I used SIESTA 5.4.2 with WC to calculate the density, band gap and mean nearest-neighbour distance for 13 crystals that contain gallium. The table gives the values I obtained.

| crystal | structure | density (g/cm³) | band gap (eV) | mean nearest-neighbour distance (Å) |
|---|---|---|---|---|
| Lu2AlGaO6 | Cm | 7.7 | 3.081 | 1.940 |
| LiGaO2 | I4_1/amd | 5.1 | 3.044 | 1.983 |
| ZnGa6SiN8 | Pm | 5.8 | 1.683 | 1.892 |
| Sc4AlGaIn2N8 | Cm | 5.8 | 0.966 | 2.184 |
| Y3GaN4 | R-3m | 6.2 | 0.605 | 2.346 |
| GaInAsP | Pmm2 | 4.9 | 0.227 | 2.468 |
| GaCuSe2 | I-42d | 5.5 | 0.152 | 2.421 |
| GaSi2 | CdI2 type | 4.4 | 0.000 | 2.749 |
| Ga6SbAs5 | Cm | 5.3 | 0.000 | 2.478 |
| CaGa5 | F-43m | 5.4 | 0.000 | 2.911 |
| Ga2InSbAs2 | P3m1 | 5.4 | 0.000 | 2.562 |
| Ga5InBi3As3 | P3m1 | 6.4 | 0.000 | 2.591 |
| Al2Ga3InAs2N4 | Cm | 5.4 | 0.000 | 2.046 |

Averaged over the 5 crystals that contain arsenic, the band gap is 0.045 eV. For the remaining crystals the average is 1.191 eV. In general I found that a larger band gap goes together with a smaller mean nearest-neighbour distance, but not in every case. An example that breaks the pattern is GaInAsP compared with Al2Ga3InAs2N4. Its band gap (0.227 eV) is larger than that of Al2Ga3InAs2N4 (0.000 eV), and still its mean nearest-neighbour distance (2.468 Å) is larger than the 2.046 Å of Al2Ga3InAs2N4. As is usual for WC, the calculated band gaps are expected to be smaller than measured ones.